A table of minimum direct gaps for crystals that contain tellurium

We calculated the minimum direct gaps of 6 crystals that contain tellurium with LDA, using GPAW 26.7.0, and list them in the table. The geometries were taken from an earlier relaxation with r2SCAN+D3(BJ), a method different from the one used here. The column with the mean atomic mass comes from the formula of each crystal, not from the calculations.

| crystal | structure | mean atomic mass (u) | minimum direct gap (eV) |
|---|---|---|---|
| BiSbTe3 | P2/m | 142.7 | 0.2 |
| BiSbTe3 | P2_1/m | 142.7 | 0.2 |
| Ga4TeSe3 | P-3m1 | 80.4 | 0.5 |
| Mg2In2Te2S3 | P-3m1 | 70.0 | 1.3 |
| TeI4 | I4_1/amd | 127.0 | 1.5 |
| As4TeSeS4 | Imm2 | 63.4 | 1.5 |

The minimum direct gap and the mean atomic mass largely run against each other: a larger minimum direct gap usually comes with a lower mean atomic mass. Not every pair fits, however. Compared with Mg2In2Te2S3, TeI4 has the larger minimum direct gap, 1.5 eV against 1.3 eV, and still its mean atomic mass of 127.0 u is higher than the 70.0 u of Mg2In2Te2S3.